Table of bulk modulus and elastic constant C44 for crystals that contain oxygen

For each of 18 crystals that contain oxygen, the table gives bulk modulus and elastic constant C44. Values are results of MACE-MPA-0 calculations carried out with MACE.

```
crystal      structure  bulk modulus (GPa)  C44 (GPa)
AgBiO2            R-3m                  76       5.99
CoCuIr4O8        F-43m                 146       6.69
Na2TeO3            P-3                  31       7.50
Sr2HgB2O6         R-3m                  89       8.01
LuBi2ClO4       P4/mmm                  69      14.18
ZrZnSeO2        P4/mmm                  94      14.89
CuO           P4_2/mmc                 132      15.38
Mg3Zn3Cd2O8       P3m1                 105      27.86
ZrSiGeSnO8         I-4                 191      35.39
Ca2ZrTaO6       P4/mmm                 165      39.83
Li2BiSbO6         P4/m                 124      46.83
InFeO3             R32                 168      63.83
Ti4In2SiO        P-3m1                 111      66.07
HfNbGe2O8          I-4                 203      73.31
CaMgAl4O8        F-43m                 167      95.90
TiO2            rutile                 199     108.96
MgAl2O4         spinel                 186     140.37
HfTaO4            R-3m                 281     158.63
```

The bulk modulus and the elastic constant C44 broadly rise together: a higher bulk modulus usually comes with a higher elastic constant C44. A counterexample is CoCuIr4O8 against ZrZnSeO2: its bulk modulus is higher (146 GPa against 94 GPa), but its elastic constant C44 of 6.69 GPa is lower than the 14.89 GPa of ZrZnSeO2. The highest bulk modulus in the table belongs to HfTaO4 (281 GPa), the lowest to Na2TeO3 (31 GPa). A mean bulk modulus of 90 GPa is found for the 3 crystals that contain bismuth, and one of 151 GPa for the rest.